Values: elastic constant C33, elastic constant C12, elastic constant C13 and Young's modulus of 8 crystals of two elements, obtained from PET-OMat-S calculations run in UPET.

| crystal | C33 (GPa) | C12 (GPa) | C13 (GPa) | Young's modulus (GPa) |
|---|---|---|---|---|
| PrY (R-3m) | 62.48 | 23 | 17.80 | 45.8 |
| Sc4C3 (R-3m) | 174.41 | 103 | 85.40 | 108.8 |
| Zr2Pd (I4/mmm) | 131.49 | 92 | 97.64 | 111.2 |
| Ta8Cr (I4/mmm) | 258.58 | 155 | 162.42 | 111.3 |
| Co6Ir (R-3) | 346.60 | 97 | 68.81 | 234.2 |
| CoNi3 (R-3m) | 379.63 | 133 | 103.91 | 250.4 |
| TaCo7 (P4/mmm) | 252.30 | 153 | 148.56 | 255.4 |
| Co6Ir (P-3m1) | 338.36 | 124 | 91.77 | 258.6 |

Where the elastic constant C12 is higher, the elastic constant C13 tends to be higher too. Sc4C3 goes against this: its elastic constant C12 is higher than that of Zr2Pd (103 GPa against 92 GPa), yet its elastic constant C13 is lower (85.40 GPa against 97.64 GPa). At the extremes of elastic constant C12 stand Ta8Cr with 155 GPa and PrY with 23 GPa.